## Table of band gap and electron affinity for films with (110) faces

Below are the band gap and electron affinity of 6 films with (110) faces. All values come from calculations with PBEsol+D3(BJ) in PySCF 2.15.1. Before these calculations, the structures had been relaxed with PBEsol.

\begin{tabular}{lrrrr}
\hline
crystal & crystal structure & film & band gap (eV) & electron affinity (eV) \\
\hline
CsCl(110) & rock salt & 9.8 Å & 4.2 & 1.2 \\
GeS2(110) & I-42d & 9.8 Å & 1.9 & 4.4 \\
InP(110) & zinc blende & 4.2 Å & 1.7 & 3.7 \\
InAgS2(110) & I-42d & 6.2 Å & 1.5 & 4.4 \\
CdSe(110) & zinc blende & 8.6 Å & 1.4 & 4.4 \\
AlP(110) & zinc blende & 7.7 Å & 1.3 & 4.7 \\
\hline
\end{tabular}

- As a tendency, a larger electron affinity goes with a smaller band gap. A few crystals may depart from it.
- The trend does not hold for GeS2(110) and InP(110). Although GeS2(110) has the larger electron affinity, 4.4 eV compared with 3.7 eV, its band gap of 1.9 eV is larger than that of InP(110), 1.7 eV.
- Of the crystals in the table, CsCl(110) has the largest band gap (4.2 eV) and AlP(110) has the smallest band gap (1.3 eV).